# Density and volume per atom for a set of crystals of space group Immm

The table lists the density and volume per atom of 8 crystals of space group Immm, calculated with PET-MAD-S 1.6 in UPET 0.3.1.

| crystal | density (g/cm³) | volume per atom (Å³) |
|---|---|---|
| ZnCd2Br4F2 | 4.361 | 27.41 |
| Ti3CN2 | 5.196 | 9.78 |
| Zr3CN2 | 6.971 | 12.45 |
| ZrNb2N3 | 7.801 | 11.32 |
| HfNb4N5 | 9.359 | 11.00 |
| HfPb3O8 | 9.390 | 13.68 |
| Hf3CN2 | 13.345 | 11.94 |
| W3Mo | 16.926 | 15.88 |

Of all crystals listed, W3Mo has the highest density (16.926 g/cm³), while ZnCd2Br4F2 has the lowest density (4.361 g/cm³). In this table, the density and the volume per atom show no clear relation. The density of a crystal is its mean atomic mass divided by its volume per atom. When the mass is given in u and the volume in Å³, a factor of 1.6605 converts the result to g/cm³. The series Ti3CN2 5.196 g/cm³, Zr3CN2 6.971 g/cm³, Hf3CN2 13.345 g/cm³ replaces one element by the next one down its group. The density rises with each replacement.